# Crystals of space group I4/mmm: density and volume per atom

Using UPET and PET-OMat-S, the density and volume per atom were calculated for 15 crystals of space group I4/mmm. The results are tabulated below. Of the quantities listed, the mean atomic mass is the one determined by the formula and not by the calculations. Whether all of these crystals can actually be made is not shown by such calculations, and some are known only on paper.

<table>
<tr><th>crystal</th><th>density (g/cm³)</th><th>volume per atom (Å³)</th><th>mean atomic mass (u)</th></tr>
<tr><td>AlCd2</td><td>6.58</td><td>21.18</td><td>83.9</td></tr>
<tr><td>HoRu2Ge2</td><td>9.55</td><td>17.82</td><td>102.5</td></tr>
<tr><td>LaFe2Ge2</td><td>7.50</td><td>17.53</td><td>79.2</td></tr>
<tr><td>SnPb6Se7</td><td>7.64</td><td>29.73</td><td>136.8</td></tr>
<tr><td>HfCr2CN2</td><td>8.61</td><td>10.36</td><td>53.8</td></tr>
<tr><td>Ni</td><td>8.97</td><td>10.86</td><td>58.7</td></tr>
<tr><td>SrLi2Nb2O7</td><td>4.48</td><td>12.33</td><td>33.3</td></tr>
<tr><td>Rb5Sr2Bi3</td><td>4.14</td><td>49.37</td><td>123.0</td></tr>
<tr><td>SrAg2Ge2</td><td>6.74</td><td>22.12</td><td>89.7</td></tr>
<tr><td>Ca3Cu2Cl2O4</td><td>3.88</td><td>14.88</td><td>34.7</td></tr>
<tr><td>Al4CoRu</td><td>4.61</td><td>16.09</td><td>44.7</td></tr>
<tr><td>AlGa2Co3</td><td>8.03</td><td>11.84</td><td>57.2</td></tr>
<tr><td>HfCd3</td><td>9.99</td><td>21.43</td><td>128.9</td></tr>
<tr><td>TaNb3C2N2</td><td>9.50</td><td>11.18</td><td>64.0</td></tr>
<tr><td>Ba3In2O6</td><td>6.17</td><td>18.06</td><td>67.1</td></tr>
</table>

Crystals with a higher mean atomic mass tend to have a larger volume per atom as well, although the trend is not without exceptions. The trend does not hold for Ni and Ca3Cu2Cl2O4. Although the mean atomic mass of Ni is higher (58.7 u compared with 34.7 u), its volume per atom of 10.86 Å³ is smaller than the 14.88 Å³ of Ca3Cu2Cl2O4.